Using SIESTA 5.4.2 with WC, we calculated the volume per atom, density and formation energy of 10 crystals of space group P3m1, and the results are collected in the table. The mean atomic mass needs no calculation beyond the formula itself.

| crystal | volume per atom (Å³) | density (g/cm³) | mean atomic mass (u) | formation energy (eV/atom) |
|---|---|---|---|---|
| Cd2HgTe2Se | 32.6 | 6.45 | 126.60 | −0.3094 |
| Al2Ga3InSb6 | 30.3 | 5.06 | 92.38 | −0.1011 |
| Ca3SiSe | 27.8 | 2.72 | 45.46 | −0.9087 |
| Mg2SeS | 24.9 | 2.66 | 39.91 | −1.3560 |
| Al2Ga3InAs6 | 24.1 | 4.74 | 68.96 | −0.3364 |
| Al2GaSbP2 | 23.4 | 3.63 | 51.23 | −0.3151 |
| Al2Ga3InP6 | 21.5 | 3.63 | 46.98 | −0.4011 |
| InNi2AuSb | 17.0 | 10.78 | 110.19 | −0.1089 |
| MgCd3Sn2O6 | 16.5 | 5.83 | 57.91 | −1.3206 |
| In2NiCu2Au | 15.3 | 11.08 | 102.07 | −0.0347 |

Mean atomic mass and formation energy tend to rise together here: where the mean atomic mass is higher, the formation energy is usually higher too. Consider Cd2HgTe2Se and Al2Ga3InSb6. Although the mean atomic mass of Cd2HgTe2Se is higher (126.60 u against 92.38 u), its formation energy is lower: −0.3094 eV/atom against −0.1011 eV/atom. Along the series Al2Ga3InP6 −0.4011 eV/atom, Al2Ga3InAs6 −0.3364 eV/atom, Al2Ga3InSb6 −0.1011 eV/atom, only one element changes, moving down its group, and the formation energy rises at each step. Values of formation energy range from −1.3560 eV/atom for Mg2SeS up to −0.0347 eV/atom for In2NiCu2Au. Crystals that contain indium, 5 in all, reach a mean formation energy of −0.1964 eV/atom. The remaining ones come to −0.8420 eV/atom.